For 14 crystals that contain potassium, the table gives the band gap, volume per atom and density, as calculated with PBEsol in VASP 6.6.1. Unlike the other columns, the mean atomic mass is not a result of the calculations but of the formula.

```
crystal            structure  band gap (eV)  volume per atom (Å³)  mean atomic mass (u)  density (g/cm³)
KMgF3       cubic perovskite           7.16                    13                 24.08              3.2
K2PtC6N6               P-31m           5.67                    21                 28.63              2.3
KB3H8                   Cmcm           5.47                     9                  6.63              1.2
KF                  P6_3/mmc           5.41                    23                 29.05              2.1
KCl                NiAs type           4.97                    31                 37.27              2.0
KCl                 P6_3/mmc           4.76                    38                 37.27              1.6
KBr                 P6_3/mmc           4.20                    44                 59.50              2.3
KBr                    P-3m1           4.16                    35                 59.50              2.8
KI                  P6_3/mmc           3.76                    54                 83.00              2.6
K4Mg3CuF12            P4/mmm           2.52                    13                 26.04              3.4
KSnBr5                    P1           1.32                    36                 79.62              3.7
K2AuH3                    Cm           0.87                    17                 46.37              4.5
K3Pd              Cu3Au type           0.00                    37                 55.93              2.5
KSi2Sb3                P-3m1           0.00                    26                 76.76              4.8
```

Crystals with a higher mean atomic mass mostly have a larger volume per atom as well. This does not hold for KSi2Sb3 and KCl (P6_3/mmc). The mean atomic mass of KSi2Sb3, 76.76 u, exceeds the 37.27 u of KCl (P6_3/mmc), but the volume per atom of KSi2Sb3 is smaller: 26 Å³ against 38 Å³. The volume per atom rises step by step along KF 23 Å³, KCl (P6_3/mmc) 38 Å³, KBr (P6_3/mmc) 44 Å³, KI 54 Å³, where one element is replaced by the next in its group. KI has the largest volume per atom in the table, 54 Å³, and KB3H8 the smallest, 9 Å³. Mean volume per atom: 16 Å³ for the 3 crystals that contain fluorine, 32 Å³ for the rest. With PBEsol, calculated band gaps tend to fall below measured values.